## Computed elastic constant C44, bulk modulus and Young's modulus for a set of crystals that contain nickel

The following table holds results for 7 crystals that contain nickel, namely their elastic constant C44, bulk modulus and Young's modulus. These were computed with r2SCAN in the unnamed code.

| crystal | structure | C44 (GPa) | bulk modulus (GPa) | Young's modulus (GPa) |
|---|---|---|---|---|
| NiGe | CsCl type | 8.9 | 151 | 31.7 |
| SrNiBr6 | R-3m | 15.6 | 13 | 17.5 |
| SrNiCl6 | R-3m | 20.3 | 18 | 23.4 |
| SrNiF6 | R-3m | 30.3 | 67 | 77.3 |
| HfNi2 | cubic Laves | 100.8 | 194 | 243.4 |
| Ni3Pt | Cu3Au type | 110.3 | 224 | 246.4 |
| NbAl5Ni2 | I4/mmm | 114.0 | 149 | 239.6 |

The two ends of the Young's modulus column are Ni3Pt, whose value of 246.4 GPa is the highest, and SrNiBr6, whose value of 17.5 GPa is the lowest. The Young's modulus mostly follows the bulk modulus, so that a higher bulk modulus tends to come with a higher Young's modulus.

This does not hold for NiGe and SrNiF6. Although NiGe has the higher bulk modulus of the two (151 GPa against 67 GPa), its Young's modulus is lower, at 31.7 GPa against 77.3 GPa. For NiGe the bulk modulus is 151 GPa, and for NbAl5Ni2 it is 149 GPa, which is almost the same. The Young's modulus, on the other hand, is 31.7 GPa for NiGe and 239.6 GPa for NbAl5Ni2.